**The maximum shift of a host atom and defect formation energy of aluminium interstitials in crystals that contain arsenic**

The table below lists the maximum shift of a host atom and defect formation energy of 10 aluminium interstitials in crystals that contain arsenic, all calculated with MACE-MPA-0 in MACE 0.3.16.

```
crystal     crystal structure                                                                    defect  max. shift of a host atom (Å)  defect formation energy (eV)
AlInSbAs                 Pmm2                                         Al interstitial, cell of 33 atoms                          0.109                           1.8
AlIn2As2P                Imm2                                         Al interstitial, cell of 31 atoms                          0.136                           2.1
AlIn2As3                I-4m2                                         Al interstitial, cell of 31 atoms                          0.140                           1.8
Al2In3As5                  Cm                                         Al interstitial, cell of 31 atoms                          0.148                           1.9
Al3SbAs2                 P3m1                                         Al interstitial, cell of 25 atoms                          0.167                           1.7
Al4GaAs5                  R3m                                         Al interstitial, cell of 31 atoms                          0.175                           2.0
AlAs                    I-4m2  Al interstitial, −1% biaxial strain in the (001) plane, cell of 33 atoms                          0.187                           2.0
Al2AsP                   P3m1                                         Al interstitial, cell of 49 atoms                          0.319                           2.3
AlIn5As6                 P3m1                                         Al interstitial, cell of 37 atoms                          0.615                           2.0
AlGa5As2N4               P3m1                                         Al interstitial, cell of 37 atoms                          1.739                           1.0
```

Sorting by defect formation energy leaves the maximum shift of a host atom scattered without a clear pattern. Looking down the maximum shift of a host atom column, the largest value belongs to the Al interstitial in AlGa5As2N4 (1.739 Å) and the smallest to the Al interstitial in AlInSbAs (0.109 Å).

All defects here are neutral. Their energies refer to atoms exchanged with the pure elements.